## Films with (110) faces: calculated ionisation energy and minimum direct gap

The table lists the ionisation energy and minimum direct gap of 8 films with (110) faces, which we calculate with HSE06 in VASP 6.6.1. The crystal structures come from an earlier relaxation with r2SCAN.

```json
[
  {"crystal": "CuCl(110)", "crystal structure": "zinc blende", "film": "7.5 Å", "ionisation energy (eV)": 6.496, "minimum direct gap (eV)": 3.313},
  {"crystal": "K2O(110)", "crystal structure": "antifluorite", "film": "4.5 Å", "ionisation energy (eV)": 2.914, "minimum direct gap (eV)": 1.723},
  {"crystal": "YScInN3(110)", "crystal structure": "I4mm", "film": "7.0 Å", "ionisation energy (eV)": 4.247, "minimum direct gap (eV)": 1.780},
  {"crystal": "AuO(110)", "crystal structure": "P2_1/c", "film": "10.9 Å", "ionisation energy (eV)": 6.939, "minimum direct gap (eV)": 0.878},
  {"crystal": "MgZnO2(110)", "crystal structure": "P4/mmm", "film": "17.0 Å", "ionisation energy (eV)": 5.490, "minimum direct gap (eV)": 4.406},
  {"crystal": "InAgSe2(110)", "crystal structure": "I-42d", "film": "6.4 Å", "ionisation energy (eV)": 6.278, "minimum direct gap (eV)": 2.303},
  {"crystal": "NaH(110)", "crystal structure": "rock salt", "film": "10.2 Å", "ionisation energy (eV)": 4.875, "minimum direct gap (eV)": 4.350},
  {"crystal": "GaN(110)", "crystal structure": "rock salt", "film": "10.5 Å", "ionisation energy (eV)": 5.228, "minimum direct gap (eV)": 0.847}
]
```

We find no clear link between minimum direct gap and ionisation energy here. Of all entries, MgZnO2(110) shows the largest minimum direct gap (4.406 eV) and GaN(110) the smallest minimum direct gap (0.847 eV).